## Table of computed maximum atomic spin moments for crystals that contain phosphorus

Calculations with r2SCAN in VASP 6.6.1 provided the maximum atomic spin moments of the 10 crystals that contain phosphorus collected in the following table. The atomic positions and cell shapes were taken from earlier relaxations carried out with PBEsol. The mean atomic mass follows from the formula of each compound and is included for reference, not as a calculated result.

\begin{tabular}{lrrr}
\hline
crystal & structure & mean atomic mass (u) & max. spin moment of an atom (μB) \\
\hline
FeCoP & Pnma & 49 & 2.048 \\
LiCoPO4 & I-4 & 23 & 2.663 \\
KCrP2O7 & C2 & 24 & 2.869 \\
MnAuP & P-62m & 94 & 4.041 \\
BaNi2P2O8 & R-3 & 34 & 1.688 \\
MnCo4W3P4 & Pm & 81 & 3.413 \\
Mn4Pb4As3P & Pmm2 & 109 & 3.387 \\
Cr6Sb5P & R32 & 79 & 3.083 \\
EuCd2SbP & P3m1 & 106 & 6.532 \\
MgVPBr & Pmm2 & 47 & 2.531 \\
\hline
\end{tabular}

Of all the entries, EuCd2SbP shows the largest maximum atomic spin moment (6.532 μB), while BaNi2P2O8 shows the smallest maximum atomic spin moment (1.688 μB). The mean atomic mass and the maximum atomic spin moment vary largely in the same direction: a higher mean atomic mass usually coincides with a larger maximum atomic spin moment. FeCoP and KCrP2O7 do not follow the tendency. The mean atomic mass is 49 u for FeCoP and 24 u for KCrP2O7, so higher for FeCoP, while the maximum atomic spin moment of FeCoP (2.048 μB) is smaller than that of KCrP2O7 (2.869 μB). Taken as a group, the 3 crystals that contain oxygen reach a mean maximum atomic spin moment of 2.407 μB. The mean for the rest of the table is 3.576 μB. Whether each of these crystals can be made is not settled by calculations of this type, and some have so far been described only on paper.